This table gives calculated values of the density and density of states near the Fermi level for 8 crystals that contain gold. The calculations used PBEsol and were carried out in VASP.

\begin{tabular}{lrr}
\hline
crystal & density (g/cm³) & DOS within 0.2 eV of the Fermi level (states/eV per atom) \\
\hline
AuPd2Sn2 (P3m1) & 11.214 & 0.3 \\
TiCu2Au (F-43m) & 11.041 & 0.8 \\
LuAu2 (I4/mmm) & 16.325 & 0.3 \\
AlAuTe2 (P3m1) & 6.579 & 0.3 \\
Cu2Au3Pd2Si3 (P2/m) & 11.108 & 0.3 \\
MnAu2Sn (Heusler) & 13.139 & 0.3 \\
VAu2 (Immm) & 15.498 & 1.1 \\
Ag2AuSn3 (Fmm2) & 10.049 & 0.4 \\
\hline
\end{tabular}

The density of states near the Fermi level does not follow the density in any recognizable way across the crystals listed. For AuPd2Sn2 the density is 11.214 g/cm³ and for TiCu2Au it is 11.041 g/cm³, almost the same value, while the density of states near the Fermi level amounts to 0.3 states/eV per atom for the former and 0.8 states/eV per atom for the latter. Among the crystals in the table, LuAu2 has the highest density, at 16.325 g/cm³, and AlAuTe2 has the lowest density, at 6.579 g/cm³.